Volume per atom and density for a set of crystals of space group R3

The table lists the volume per atom and density of 10 crystals of space group R3. All values were calculated with SevenNet-l3i5 in SevenNet.

| crystal | volume per atom (Å³) | density (g/cm³) |
|---|---|---|
| Cd2BiSbO6 | 14.289 | 7.572 |
| YScAlBiO6 | 12.782 | 6.052 |
| ScGa3O6 | 10.537 | 5.517 |
| AlGaO3 | 9.889 | 4.860 |
| Cr4Se3S3 | 18.834 | 4.771 |
| CaSc2SnO6 | 12.802 | 4.471 |
| Ba3Mg2ZnB3O9F3 | 14.096 | 4.260 |
| MgTiSb2S6 | 22.809 | 3.699 |
| Si7Ge | 18.916 | 2.954 |
| Si11Sn | 21.458 | 2.758 |

In most pairs of crystals, the one with the higher density has the smaller volume per atom. Not every crystal fits. Cd2BiSbO6 has the higher density (7.572 g/cm³, against 4.860 g/cm³ for AlGaO3) but the larger volume per atom (14.289 Å³, against 9.889 Å³). Cd2BiSbO6 has the larger volume per atom, yet it is the denser of the two. The reason is that its atoms are heavier on average: 65 u against 29 u for AlGaO3. The density is highest for Cd2BiSbO6, at 7.572 g/cm³, and lowest for Si11Sn, at 2.758 g/cm³. The density of AlGaO3 is 4.860 g/cm³, close to the 4.771 g/cm³ of Cr4Se3S3. The volume per atom, however, is 9.889 Å³ for AlGaO3 and 18.834 Å³ for Cr4Se3S3.